Worked example: formation energy, refractive index and birefringence of crystals that contain oxygen

The following table contains calculated values of formation energy, refractive index and birefringence for 14 crystals that contain oxygen. The calculations were carried out in VASP 6.6.1 with PBE.

<table>
<tr><th>crystal</th><th>structure</th><th>formation energy (eV/atom)</th><th>long-wavelength refractive index</th><th>birefringence, extraordinary less ordinary index</th></tr>
<tr><td>MgO</td><td>Pm-3n</td><td>-2.5962</td><td>1.6</td><td>0.00</td></tr>
<tr><td>BaScAlB2O7</td><td>R3</td><td>-2.9231</td><td>1.6</td><td>-0.05</td></tr>
<tr><td>Mg2SiO4</td><td>spinel</td><td>-2.7722</td><td>1.7</td><td>0.00</td></tr>
<tr><td>SiO2</td><td>I4_1/amd</td><td>-2.5702</td><td>1.8</td><td>0.02</td></tr>
<tr><td>Li2ZrAlBO6</td><td>R3m</td><td>-2.4911</td><td>1.8</td><td>-0.10</td></tr>
<tr><td>MgSnO3</td><td>R-3</td><td>-2.0903</td><td>2.0</td><td>-0.10</td></tr>
<tr><td>LaLuAl2O6</td><td>I-42m</td><td>-3.2827</td><td>2.1</td><td>0.07</td></tr>
<tr><td>BaSrZr2O6</td><td>I-42m</td><td>-3.2942</td><td>2.2</td><td>0.02</td></tr>
<tr><td>Ca2TiSnO6</td><td>P4/mmm</td><td>-2.5763</td><td>2.2</td><td>0.05</td></tr>
<tr><td>Ba2ScNbO6</td><td>Fm-3m</td><td>-3.1256</td><td>2.3</td><td>0.00</td></tr>
<tr><td>KTaO3</td><td>cubic perovskite</td><td>-2.6743</td><td>2.3</td><td>0.00</td></tr>
<tr><td>ZrTi3O8</td><td>P-4m2</td><td>-3.1479</td><td>2.5</td><td>-0.14</td></tr>
<tr><td>Ti2SiSnO8</td><td>I-4m2</td><td>-2.3367</td><td>2.5</td><td>0.01</td></tr>
<tr><td>KLaTi2O6</td><td>Fm-3m</td><td>-3.0141</td><td>2.6</td><td>0.00</td></tr>
</table>

A clear link between formation energy and refractive index is not apparent in this set of crystals. Clearly different values of refractive index are obtained for SiO2 (1.8) and Ca2TiSnO6 (2.2), even though their formation energy is nearly the same (-2.5702 eV/atom and -2.5763 eV/atom). The 4 crystals that contain titanium have a mean refractive index of 2.5. For the others, a mean of 1.9 is found.